### Computed minimum direct gap, mean nearest-neighbour distance and electron affinity for films that contain oxygen

We calculated the minimum direct gap, mean nearest-neighbour distance and electron affinity of 8 films that contain oxygen using PBEsol as implemented in the unnamed plane-wave code, and the results are collected in the following table.

```
crystal	crystal structure	film	minimum direct gap (eV)	mean nearest-neighbour distance (Å)	electron affinity (eV)
BaO(001)	rock salt	5.5 Å	2.2	2.4402	1.0
BaSrZn2S2O2(010)	Amm2	3.9 Å	2.7	2.1124	2.4
MgZnO2(11-20)	R3m	4.8 Å	2.0	1.8900	3.5
SrTaNO2(010)	Pmc2_1	23.0 Å	1.4	2.0523	4.2
TaGaO4(010)	P2/c	16.7 Å	3.3	1.9088	4.3
Cu2O(311)	Pn-3m	3.8 Å	0.5	1.8878	4.5
TiO2(110)	–	12 Å, O at the surface	2.3	1.8643	4.5
GeO2(001)	P4_12_12	7.2 Å	2.2	1.7146	5.9
```

Comparing the minimum direct gap with the mean nearest-neighbour distance, we find no clear trend in this table. The largest minimum direct gap in the table is found for TaGaO4(010), at 3.3 eV, and the smallest for Cu2O(311), at 0.5 eV.